# Computed values of density and volume per atom for crystals of three elements

The table lists the density and volume per atom of 17 crystals of three elements, all calculated with MACE-MPA-0 in MACE 0.3.16.

```
crystal            density (g/cm³)  volume per atom (Å³)
MgZnS2 (R3m)                 2.943                 21.70
MgSiO3 (Cm)                  3.054                 10.92
GaAlP2 (Ima2)                3.163                 20.83
Ti4AlSi3 (Pm)                4.149                 15.14
SmB5P (P4mm)                 4.703                 11.87
MgSnO3 (I4/mcm)              5.205                 12.19
Sr2CuO4 (I4/mmm)             5.284                 13.59
InCuSe2 (I-42d)              5.490                 25.43
Ba3Cd2As4 (C2/m)             5.666                 30.50
TaNb5N10 (Cm)                6.193                 13.16
Pb2SO5 (C2/m)                6.512                 16.78
Ge3Sn2Pb3 (P3m1)             6.725                 33.24
CsOs2O6 (Fd-3m)              7.434                 15.12
LuYO3 (Pnma)                 7.608                 13.61
HfVO4 (P-4m2)                7.735                 10.50
Hf2InC (P6_3/mmc)           11.332                 17.72
ZrZnIr4 (F-43m)             15.598                 16.42
```

Of the crystals in the table, ZrZnIr4 had the highest density, at 15.598 g/cm³, and MgZnS2 the lowest, at 2.943 g/cm³. No clear relation between the density and the volume per atom was seen in this table. The relation used for density was the mean atomic mass (u) divided by the volume per atom (Å³), times 1.6605 for a value in g/cm³. The 3 crystals that contain magnesium had a mean density of 3.734 g/cm³, the others one of 6.971 g/cm³.